The table lists the elastic constant C12, elastic constant C33, longitudinal speed of sound and elastic constant C44 of 8 crystals of space group P3m1. All values were calculated with PET-OMat-S in UPET 0.3.1.

| crystal | C12 (GPa) | C33 (GPa) | longitudinal speed of sound (km/s) | C44 (GPa) |
|---|---|---|---|---|
| Be3HgSeS3 | 39 | 175.7 | 5.054 | 32 |
| Al2NiAu | 101 | 221.6 | 4.380 | 49 |
| Cd2HgS3 | 40 | 86.1 | 3.717 | 15 |
| Al3NiIrRu | 132 | 354.3 | 5.846 | 77 |
| Ga6SbP5 | 43 | 149.5 | 5.284 | 36 |
| TaNbCrN3 | 183 | 314.9 | 6.359 | 152 |
| Zn6Se5S | 41 | 111.9 | 4.356 | 24 |
| Co5Ni3SiGe3 | 224 | 159.7 | 4.912 | 41 |

In most cases, a higher elastic constant C44 comes with a higher longitudinal speed of sound. Al2NiAu and Be3HgSeS3 break the pattern. The elastic constant C44 is 49 GPa for Al2NiAu and 32 GPa for Be3HgSeS3. The longitudinal speed of sound is 4.380 km/s for Al2NiAu and 5.054 km/s for Be3HgSeS3, so that of Al2NiAu is lower. In this table, the longitudinal speed of sound of TaNbCrN3 is the highest, at 6.359 km/s. That of Cd2HgS3 is the lowest, at 3.717 km/s.